Calculations with WC, performed in Quantum ESPRESSO, provide the band gaps of the 10 crystals that contain magnesium shown below. Before these calculations, all structures had been relaxed using r2SCAN. The mean atomic mass is not a calculated result but follows directly from the chemical formula.

```
crystal                band gap (eV)  mean atomic mass (u)
MgNi4S6 (R-3)                  0.000                 41.04
Mg4CdS5 (R3m)                  2.177                 36.99
MgCdGe (half-Heusler)          0.000                 69.78
MgSnO3 (Cmcm)                  2.039                 38.20
MgO (rock salt)                4.759                 20.15
MgCd4Se5 (I-4m2)               0.764                 86.88
Mg4Cd3O7 (Imm2)                1.124                 39.03
Mg4ZrSnO8 (P2/m)               3.524                 31.08
Mg2InPd (F-43m)                0.000                 67.46
LiMgPdSn (P4_222)              0.000                 64.09
```

There is a general tendency for the band gap to be smaller when the mean atomic mass is higher. The tendency does not hold for MgCd4Se5 and MgNi4S6: MgCd4Se5 has the higher mean atomic mass of the two, 86.88 u against 41.04 u, but its band gap, 0.764 eV, is larger than that of MgNi4S6, 0.000 eV.